## A worked example: mean nearest-neighbour distance, formation energy and density in crystals of three elements

We calculated the mean nearest-neighbour distance, formation energy and density of 16 crystals of three elements with PBE, running the calculations in CP2K 2026.2. The table gathers the results. The mean atomic mass is listed for convenience. It is taken from the formula, not from the calculations.

| crystal | structure | mean nearest-neighbour distance (Å) | mean atomic mass (u) | formation energy (eV/atom) | density (g/cm³) |
|---|---|---|---|---|---|
| MgP2O6 | P4_2/mnm | 1.7528 | 20.25 | -1.78 | 4.00 |
| Mg3ZnO4 | Pm-3m | 2.1501 | 25.29 | -2.34 | 4.22 |
| Li5BrCl4 | R-3m | 2.6109 | 25.64 | -1.83 | 2.37 |
| ZrNbO4 | P-4m2 | 2.0612 | 41.35 | -2.83 | 6.16 |
| Lu2Si2O7 | C2/m | 1.7468 | 47.10 | -3.15 | 6.08 |
| LiTaO3 | R-3 | 1.9581 | 47.18 | -2.76 | 6.86 |
| TiSnS4 | I-4m2 | 2.4506 | 49.14 | -0.61 | 3.29 |
| TiRuSi2 | Pmn2_1 | 2.4722 | 51.28 | -0.56 | 6.04 |
| Al2SbP | P-4m2 | 2.4989 | 51.67 | -0.36 | 3.39 |
| GaIn5N6 | Cm | 2.1195 | 60.66 | 0.01 | 6.49 |
| LaRhGe3 | I4mm | 2.6150 | 91.94 | -0.72 | 7.41 |
| In2CdSe4 | I-4 | 2.6549 | 93.99 | -0.59 | 5.12 |
| Pd3PtGe4 | Pm | 2.5253 | 100.61 | -0.44 | 9.89 |
| AuSn2Sb2 | Pban | 2.9251 | 135.58 | 0.06 | 8.25 |
| Hg2TeS | R-3m | 2.8978 | 140.21 | 0.02 | 9.10 |
| TaVRe2 | P2/m | 2.6674 | 151.08 | -0.22 | 16.53 |

The highest density belongs to TaVRe2 (16.53 g/cm³), the lowest to Li5BrCl4 (2.37 g/cm³). As a rough rule, crystals with a higher mean atomic mass also tend to have a higher density.

Al2SbP and ZrNbO4 run against this tendency. Al2SbP has the higher mean atomic mass of the two (51.67 u and 41.35 u), while its density is lower (3.39 g/cm³ and 6.16 g/cm³). It may seem odd that Al2SbP is less dense than ZrNbO4 even though its atoms are heavier. The reason is that they take up more room, with a volume per atom of 25.30 Å³ against 11.15 Å³.